Computed defect formation energy and maximum shift of a host atom for sulfur vacancies

This table brings together 19 sulfur vacancies and reports their defect formation energy and maximum shift of a host atom, which we compute with SevenNet-0+D3(BJ) in SevenNet.

```
crystal	crystal structure	defect	defect formation energy (eV)	max. shift of a host atom (Å)
W4Se3S5	Pm	S vacancy (site 2 of 5), cell of 23 atoms	3.763	0.119
WMo3SeS7	P3m1	S vacancy (site 2 of 7), cell of 47 atoms	3.584	0.092
WMoS4	P-6m2	S vacancy (next to 3 Mo), +2% biaxial strain in the (0001) plane, cell of 23 atoms	3.256	0.086
MoS2	P6_3/mmc	S vacancy, cell of 23 atoms	3.148	0.073
Zr2SeS3	P3m1	S vacancy (site 2 of 3), cell of 23 atoms	2.964	0.125
Ga3InSe2S2	P3m1	S vacancy (next to 3 Ga), cell of 31 atoms	2.504	0.087
Ga3InSe3S	P3m1	S vacancy, +2% biaxial strain in the (0001) plane, cell of 31 atoms	2.434	0.080
In2CS	R3m	S vacancy, cell of 27 atoms	2.294	0.367
In2SeS	P-3m1	S vacancy, −1.5% biaxial strain in the (0001) plane, cell of 31 atoms	2.147	0.157
GaIn3Se2S2	P3m1	S vacancy (site 1 of 2), cell of 31 atoms	2.124	0.147
Zn3P2S8	P-4n2	S vacancy (3-fold site), cell of 25 atoms	1.837	0.884
BiSCl	Pnma	S vacancy, cell of 23 atoms	1.696	0.628
Sn4Se3S5	Cm	S vacancy (site 2 of 3), cell of 23 atoms	1.476	0.346
Pt2SnS6	P-3m1	S vacancy (site 3 of 3), cell of 35 atoms	1.018	0.114
Ga3In2P3S3	Pmm2	S vacancy (2-fold site), cell of 32 atoms	1.017	0.529
Ga2NiS4	–	S vacancy (4-fold site), sheet, cell of 27 atoms	0.997	1.288
PtS2	CdI2 type	S vacancy, cell of 26 atoms	0.986	0.127
TiS3	–	S vacancy (3-fold site), sheet, cell of 31 atoms	0.644	1.008
HfS2	CdI2 type	S vacancy, +1.5% biaxial strain in the (0001) plane, cell of 26 atoms	0.361	0.295
```

Of all entries, the S vacancy in Ga2NiS4 shows the largest maximum shift of a host atom (1.288 Å), while the S vacancy in MoS2 shows the smallest (0.073 Å). Crystals with a larger maximum shift of a host atom tend to have a lower defect formation energy. One exception involves the S vacancy in In2CS and the S vacancy in Pt2SnS6. Although the S vacancy in In2CS has the larger maximum shift of a host atom, with 0.367 Å against 0.114 Å, its defect formation energy of 2.294 eV is higher than that of the S vacancy in Pt2SnS6, 1.018 eV. The S vacancy in Zr2SeS3 and the S vacancy in PtS2 have nearly the same maximum shift of a host atom, 0.125 Å and 0.127 Å, but their defect formation energy differs clearly: 2.964 eV against 0.986 eV. The 8 crystals that contain selenium have a mean maximum shift of a host atom of 0.144 Å, the others one of 0.491 Å. Each defect is neutral, and its energy counts atoms as exchanged with the pure elements.